# Table of mean nearest-neighbour distances for a set of crystals that contain tungsten

This table brings together the mean nearest-neighbour distances of 10 crystals that contain tungsten. The numbers come from calculations with HSE12 in the unnamed plane-wave code. The mean atomic mass in the table is not a calculated result but follows directly from each formula.

```
crystal	structure	mean nearest-neighbour distance (Å)	mean atomic mass (u)
Ru8W	I4/mmm	2.63	110
Cu8W	I4/mmm	2.51	77
VW2N3	R32	2.12	77
Ir3WO8	Immm	1.93	74
Ni8W	I4/mmm	2.46	73
Hf3WO8	Immm	2.02	71
W18O49	P2/m	1.87	61
Ru3WO8	Immm	1.89	51
Ti3WO8	Immm	1.94	38
WSi3O8	Immm	1.79	33
```

The mean nearest-neighbour distance spans from 1.79 Å for WSi3O8 up to 2.63 Å for Ru8W. There is a general tendency for a higher mean atomic mass to come with a larger mean nearest-neighbour distance, with some exceptions. An exception to this trend shows up with Hf3WO8 and Ir3WO8. Although Hf3WO8 has the larger mean nearest-neighbour distance of the two (2.02 Å against 1.93 Å), its mean atomic mass is lower, at 71 u against 74 u. The mean nearest-neighbour distance hardly separates Ir3WO8 from Ti3WO8 (1.93 Å against 1.94 Å), while the mean atomic mass does, at 74 u and 38 u.